### Formation energy, longitudinal speed of sound, maximum zone-centre phonon frequency without LO shift and elastic constant C44, computed for crystals that contain niobium

This table lists formation energy, longitudinal speed of sound, maximum zone-centre phonon frequency without LO shift and elastic constant C44 for 12 crystals that contain niobium, all calculated with r2SCAN in VASP.

| crystal | structure | formation energy (eV/atom) | longitudinal speed of sound (km/s) | max. phonon at Γ, no LO shift (cm⁻¹) | C44 (GPa) |
|---|---|---|---|---|---|
| NbS | NiAs type | -1.0789 | 7.0 | 379 | 177.0 |
| NbSi2 | I4/mmm | -0.4157 | 8.1 | 329 | 190.2 |
| NbAg3S4 | P-43m | -0.5765 | 3.1 | 390 | 7.2 |
| Ba2TiNbO6 | Fm-3m | -3.3334 | 7.1 | 709 | 107.6 |
| NbN | I4_1md | -1.3473 | 9.0 | 585 | 221.6 |
| NbFeSb | half-Heusler | -0.2536 | 5.9 | 266 | 71.7 |
| KNbO3 | R3m | -2.8282 | 6.4 | 592 | 35.0 |
| NbPbAsO6 | P312 | -1.9311 | 5.3 | 739 | 43.1 |
| NbW | CsCl type | -0.0409 | 5.0 | 234 | 56.5 |
| NbSiAs | P4/nmm | -0.6503 | 6.6 | 413 | 66.3 |
| NbV3C4 | Pm-3m | -0.5540 | 9.8 | 717 | 200.3 |
| Ba2YNbO6 | Fm-3m | -3.4534 | 6.6 | 808 | 71.9 |

- Of all the crystals listed, NbN comes out with the highest elastic constant C44, 221.6 GPa, while NbAg3S4 has the lowest, 7.2 GPa.
- There's a general trend here: the higher the longitudinal speed of sound, the higher the elastic constant C44, more or less.
- It doesn't hold for KNbO3 compared with NbW. Its longitudinal speed of sound is higher (6.4 km/s against 5.0 km/s), yet its elastic constant C44, at 35.0 GPa, is lower than that of NbW, at 56.5 GPa.